For this exercise we take 17 crystals of three elements and tabulate their mean nearest-neighbour distance and maximum atomic spin moment, values that were calculated with PBEsol using CP2K 2026.2.

| crystal | structure | mean nearest-neighbour distance (Å) | max. spin moment of an atom (μB) |
|---|---|---|---|
| MnCdSe2 | R-3m | 2.7325 | 4.63 |
| RbNiCl3 | P6_3/mmc | 2.5868 | 1.39 |
| MgNi4O8 | R-3m | 1.9055 | 1.54 |
| LaNi4Pt | Cmmm | 2.5184 | 0.32 |
| Mn2SeO | R-3m | 2.3388 | 4.37 |
| ZrVF6 | Fm-3m | 2.0200 | 2.87 |
| MgCr4O8 | R-3m | 1.9524 | 2.82 |
| Sr2CrO4 | I4/mmm | 2.0869 | 2.02 |
| Ru3Pb2Se2 | R-3m | 2.5739 | 0.43 |
| BaCuO2 | Pmma | 2.1364 | 0.51 |
| SrCr2As2 | I4/mmm | 2.6441 | 3.14 |
| HfVF6 | Fm-3m | 1.9883 | 2.95 |
| Mn3BiO8 | R-3m | 1.9323 | 2.75 |
| Co2AgPd | P-6m2 | 2.6069 | 1.93 |
| FeCO3 | R-3c | 1.4624 | 3.75 |
| CrAuO2 | R-3m | 2.0076 | 3.07 |
| FeCoB2 | Amm2 | 1.9576 | 1.03 |

Of all the crystals in the table, MnCdSe2 has the largest maximum atomic spin moment, 4.63 μB, and LaNi4Pt the smallest, 0.32 μB. Sorting the crystals by maximum atomic spin moment leaves the mean nearest-neighbour distance scattered, so within this table the two are not clearly related. If we split the table, the 3 crystals that contain manganese come to a mean maximum atomic spin moment of 3.92 μB, and the remaining ones to 1.98 μB.